The table lists the volume per atom and density of 13 crystals that contain chlorine, calculated with PBE in VASP. Mean atomic masses are obtained from the formulas, independently of any calculation.

| crystal | structure | volume per atom (Å³) | mean atomic mass (u) | density (g/cm³) |
|---|---|---|---|---|
| Mn2PdCl | P4/mmm | 17.3 | 63 | 6.05 |
| SiCl3 | P6_3/m | 40.6 | 34 | 1.38 |
| TaPtCl | P4/nmm | 17.2 | 137 | 13.20 |
| SnCl3 | ReO3 type | 35.4 | 56 | 2.64 |
| LaAl4Cl3 | P6/mmm | 38.9 | 44 | 1.89 |
| Na3Cl2 | R-3c | 29.5 | 28 | 1.57 |
| LiMgCl2 | P-4m2 | 24.0 | 26 | 1.77 |
| Hf4Cl | P6/mmm | 25.5 | 150 | 9.78 |
| In4Cl | Pm-3m | 37.3 | 99 | 4.41 |
| RbHfCl5 | P4/mmm | 24.7 | 63 | 4.23 |
| W2Cl | cubic Laves | 18.8 | 134 | 11.88 |
| TlCl | CsCl type | 29.6 | 120 | 6.73 |
| CuCl | wurtzite | 20.0 | 49 | 4.11 |

The density and the mean atomic mass tend to rise together. An exception: LiMgCl2, with a higher density than SiCl3 (1.77 g/cm³ against 1.38 g/cm³), has a mean atomic mass of 26 u, which is lower than the 34 u of SiCl3. The lower density of SiCl3 comes from the room its atoms occupy (40.6 Å³ per atom, against 24.0 Å³ for LiMgCl2). Its mean atomic mass is higher, but density is mean atomic mass divided by volume per atom, and here the volume ratio is the greater.